## Ionisation energy, minimum direct gap and electron affinity for films that contain phosphorus

The table lists ionisation energy, minimum direct gap and electron affinity for 15 films that contain phosphorus, calculated with LDA in GPAW. Before these calculations, all structures had been relaxed with PBEsol.

| crystal | crystal structure | film | ionisation energy (eV) | minimum direct gap (eV) | electron affinity (eV) |
|---|---|---|---|---|---|
| AlP(11-20) | wurtzite | 17.4 Å | 5.83 | 1.72 | 4.1 |
| Al5As2P3(010) | Imm2 | 9.8 Å | 5.68 | 1.19 | 4.8 |
| Al2GaP3(010) | Imm2 | 17.4 Å | 5.61 | 1.59 | 4.5 |
| Al4As3P(10-10) | – | 14 Å, P at the surface | 5.56 | 1.66 | 4.0 |
| AlGaInP3(010) | Imm2 | 7.9 Å | 5.55 | 1.48 | 4.4 |
| In2PN(11-20) | R3m | 3.8 Å | 5.52 | 1.84 | 3.9 |
| Al3SbAsP(010) | Cm | 8.2 Å | 5.50 | 1.23 | 4.5 |
| Ga2InP3(100) | I-4m2 | 3.9 Å | 5.49 | 1.51 | 4.0 |
| Al2Ga2In2As3P3(10-10) | – | 7 Å, P at the surface | 5.47 | 1.17 | 4.3 |
| Ga2AsP(010) | Cm | 11.7 Å | 5.39 | 1.52 | 4.2 |
| GaIn2P3(100) | I-4m2 | 8.1 Å | 5.37 | 1.20 | 4.3 |
| Al2InAs2P(100) | I-4m2 | 8.1 Å | 5.36 | 1.29 | 4.4 |
| InP(110) | zinc blende | 12.5 Å | 5.30 | 1.04 | 4.3 |
| CdGeP2(11-20) | R3m | 8.0 Å | 5.24 | 0.59 | 4.8 |
| In3SbP2(100) | I-4m2 | 4.3 Å | 4.94 | 0.94 | 4.0 |

Minimum direct gap: maximum 1.84 eV (In2PN(11-20)), minimum 0.59 eV (CdGeP2(11-20)). As a tendency, minimum direct gap is larger in crystals whose ionisation energy is higher.

The tendency does not hold for Al5As2P3(010) and Ga2AsP(010). Although the ionisation energy of Al5As2P3(010) (5.68 eV) is higher than that of Ga2AsP(010) (5.39 eV), its minimum direct gap (1.19 eV) is smaller than that of Ga2AsP(010) (1.52 eV). The same departure occurs for Al2GaP3(010) relative to In2PN(11-20): with ionisation energy at 5.61 eV against 5.52 eV, the minimum direct gap of Al2GaP3(010) is smaller, at 1.59 eV against 1.84 eV. Although In2PN(11-20) and Al3SbAsP(010) are nearly equal in ionisation energy, at 5.52 eV and 5.50 eV, their minimum direct gap differs clearly, at 1.84 eV and 1.23 eV.